What follows is a table of defect formation energy, maximum shift of a host atom and outward shift of the neighbours for 6 oxygen vacancies in crystals that contain oxygen, computed with PBEsol in VASP 6.6.1.

```
crystal,crystal structure,defect,defect formation energy (eV),max. shift of a host atom (Å),mean outward shift of neighbours (Å)
Ba2ZrTiO6,Amm2,"O vacancy (next to 1 Ti), cell of 29 atoms",5.67,0.357,0.35
MgZnO2,Cm,"O vacancy (site 1 of 6), cell of 35 atoms",5.41,0.289,-0.04
Ba2SrTi3O9,P4mm,"O vacancy (site 4 of 6), cell of 29 atoms",5.19,0.271,0.27
SiGeO4,Cmmm,"O vacancy (next to 2 Ge and 1 Si), cell of 23 atoms",4.83,0.169,-0.08
BaTiO3,P4mm,"O vacancy (next to 2 Ti), −1% biaxial strain in the (001) plane, cell of 29 atoms",5.60,0.108,0.09
SiO2,I4_1/amd,"O vacancy, cell of 29 atoms",2.41,0.093,-0.06
```

For the O vacancy in SiO2 the maximum shift of a host atom is 0.093 Å, the smallest in the set, whereas the O vacancy in Ba2ZrTiO6 reaches 0.357 Å, the largest. In general, a higher defect formation energy comes with a larger maximum shift of a host atom in this table.

An exception shows up with the O vacancy in BaTiO3, whose defect formation energy of 5.60 eV is higher than that of the O vacancy in Ba2SrTi3O9 (5.19 eV). Its maximum shift of a host atom, 0.108 Å, is nonetheless smaller than the 0.271 Å of the O vacancy in Ba2SrTi3O9. Similar defect formation energy doesn't guarantee similar maximum shift of a host atom. For the O vacancy in Ba2ZrTiO6 and the O vacancy in BaTiO3, the defect formation energy is 5.67 eV and 5.60 eV, while the maximum shift of a host atom is 0.357 Å and 0.108 Å. All defects here are neutral, with energies given for atoms exchanged with the pure elements.